Distance to the site's neighbours and change in volume per atom of point defects in crystals that contain nitrogen

Here are 6 point defects in crystals that contain nitrogen. Their distance to the site's neighbours and change in volume per atom were calculated with MACE-MPA-0 in MACE.

| crystal | crystal structure | defect | mean distance to neighbours (Å) | change in volume (%) |
|---|---|---|---|---|
| Zr3Hf3N4 | Cm | 12.5% O | 2.3247 | 0.09 |
| Zr2TiN3 | P-3m1 | Nb-doped, cell of 24 atoms | 2.2380 | 0.95 |
| TaWN2 | Pmc2_1 | 25% C | 2.2066 | 1.60 |
| BN | zinc blende | Ga-doped, cell of 54 atoms | 1.7850 | 2.64 |
| ZrTiN2 | P-6m2 | 25% Hf | 2.2137 | 2.75 |
| ZrHfN2 | Pmma | 25% Pb | 2.4714 | 4.63 |

There is no clear relation between the distance to the site's neighbours and the change in volume per atom in this table. At 2.4714 Å, the distance to the site's neighbours of ZrHfN2 with 25% Pb is the largest here. The distance to the site's neighbours of Ga-doped BN, 1.7850 Å, is the smallest.